## Computed density of states near the Fermi level and work function for films with (001) faces

Calculated values, PBEsol in GPAW: density of states near the Fermi level and work function for 18 films with (001) faces, one row per crystal. Geometries: relaxed earlier with PBE, then kept fixed for these calculations.

```
crystal            crystal structure                     film  DOS within 0.2 eV of the Fermi level (states/eV per atom)  work function (eV)
Cu5Au(001)                         –  13 Å, Cu at the surface                                                        0.3                4.54
Au(001)                          fcc                   12.5 Å                                                        0.3                5.17
Ga3In3Bi4As2(001)                  –  15 Å, As at the surface                                                        0.4                5.06
Cu4SbAs(001)                       –  12 Å, As at the surface                                                        0.4                4.57
FeNiCuO3(001)                      –  13 Å, Cu at the surface                                                        0.5                4.72
ZrTiSi4(001)                       –   9 Å, Zr at the surface                                                        0.6                3.50
In5As3N2(001)                      –   14 Å, N at the surface                                                        0.7                4.59
Ta4InTe4Se4(001)               F-43m                    5.6 Å                                                        0.7                4.60
CoNiSiGe(001)                   P2_1                    4.6 Å                                                        0.8                4.62
Ta2NbSi6(001)                   C222                    6.6 Å                                                        0.9                4.27
TiGe2(001)                      Fddd                    6.6 Å                                                        1.0                4.10
TiNiSi(001)                        –   7 Å, Ni at the surface                                                        1.1                4.00
Hf2Cu(001)                    I4/mmm                   22.3 Å                                                        1.2                4.03
Co(001)                        Fd-3m                    7.6 Å                                                        1.3                3.58
Co2Pd3(001)                        –  10 Å, Co at the surface                                                        1.3                4.54
TiMo(001)                     P2_1/m                    5.1 Å                                                        1.8                3.49
Pd3Pt2(001)                        –  10 Å, Pt at the surface                                                        2.2                5.78
Pd(001)                            –  10 Å, Pd at the surface                                                        2.2                5.21
```

I find no clear relation between the density of states near the Fermi level and the work function in this table. Averaged over the 4 crystals that contain titanium, the work function is 3.77 eV. For the rest it is 4.66 eV. Of all rows, Pd3Pt2(001) shows the largest work function, at 5.78 eV. The smallest work function belongs to TiMo(001), at 3.49 eV.